The table lists Fermi velocity and volume per atom for 9 crystals of space group I4/mmm that contain gold, all calculated with AM05 in VASP.

```
crystal  mean Fermi velocity (×10⁵ m/s)  volume per atom (Å³)
Ag3Au                              12.9                  16.7
AgAu2                              11.9                  16.9
AlAu2                              11.6                  16.0
InAu2                              11.2                  18.7
Cu3Au                              10.3                  12.8
Au2Pd                               9.2                  16.2
MnAu2                               7.9                  15.9
AuPt3                               3.2                  15.4
AuPd3                               2.5                  15.1
```

There is a general tendency here for a larger volume per atom to go with a higher Fermi velocity. Compare InAu2 with Ag3Au: InAu2 has the larger volume per atom (18.7 Å³ against 16.7 Å³) but the lower Fermi velocity (11.2 ×10⁵ m/s against 12.9 ×10⁵ m/s). InAu2 has the largest volume per atom, at 18.7 Å³. Cu3Au has the smallest, at 12.8 Å³.